The following table covers 10 sheets that contain phosphorus and gives their effective electron mass and minimum direct gap as calculated with r2SCAN in VASP 6.6.1.

| crystal | electron mass (mₑ) | minimum direct gap (eV) |
|---|---|---|
| Sn2BiPCl2 | 0.1 | 0.67 |
| Sn2AsPCl2 | 0.1 | 1.94 |
| Sn2SbPCl2 | 0.1 | 1.10 |
| Sn2PNCl2 | 0.2 | 0.99 |
| Sb2AsPSe8 | 0.2 | 0.76 |
| SiPH6F | 0.5 | 5.73 |
| Sb2AsPS8 | 0.6 | 1.45 |
| MgSnP2S6 | 0.7 | 2.67 |
| PH6CF | 0.8 | 5.22 |
| Sb2AsPO8 | 1.0 | 4.21 |

The mean effective electron mass is 0.1 mₑ over the 4 crystals that contain chlorine and 0.6 mₑ over the others. In general, where the minimum direct gap is larger, the effective electron mass is larger too. The trend fails for Sn2AsPCl2 against Sn2PNCl2: Sn2AsPCl2 leads in minimum direct gap (1.94 eV against 0.99 eV), but its effective electron mass is smaller (0.1 mₑ against 0.2 mₑ).